Here are 11 crystals that contain gallium with their formation energy, density and mean nearest-neighbour distance. These values come from LDA calculations run in CP2K. Keep in mind that the mean atomic mass comes from the formula, not from the calculations.

```
crystal,structure,formation energy (eV/atom),mean atomic mass (u),density (g/cm³),mean nearest-neighbour distance (Å)
GaHO2,Pmn2_1,-1.8959,25.68,5.6,1.378
AlGa2B3P3N3,P-62m,-0.3214,27.82,3.2,1.816
AlGa2N3,Cm,-1.1273,34.74,5.3,1.902
GaIn2N3,I-4m2,-0.3567,56.90,6.8,2.054
Ga2InN3,P-3m1,-0.1895,49.38,7.9,2.150
Al2Ga3P5,R3m,-0.5111,41.80,3.5,2.343
Ga2InP3,P3m1,-0.3249,57.86,4.5,2.365
Y6AlGaCd2S14,P3,-1.7525,54.33,4.6,2.470
Ga3In3SbAs5,Cm,-0.2232,87.50,5.6,2.495
GaInBiP,P3m1,0.0353,106.12,6.4,2.560
Ga2In3Sb5,R3m,-0.1050,109.27,5.8,2.695
```

As a rough rule, crystals with a higher formation energy here also tend to have a higher mean atomic mass, though not in every case. AlGa2B3P3N3 and Y6AlGaCd2S14 go against the trend. The formation energy is higher for AlGa2B3P3N3 (-0.3214 eV/atom versus -1.7525 eV/atom), but the mean atomic mass of AlGa2B3P3N3 (27.82 u) is lower than that of Y6AlGaCd2S14 (54.33 u).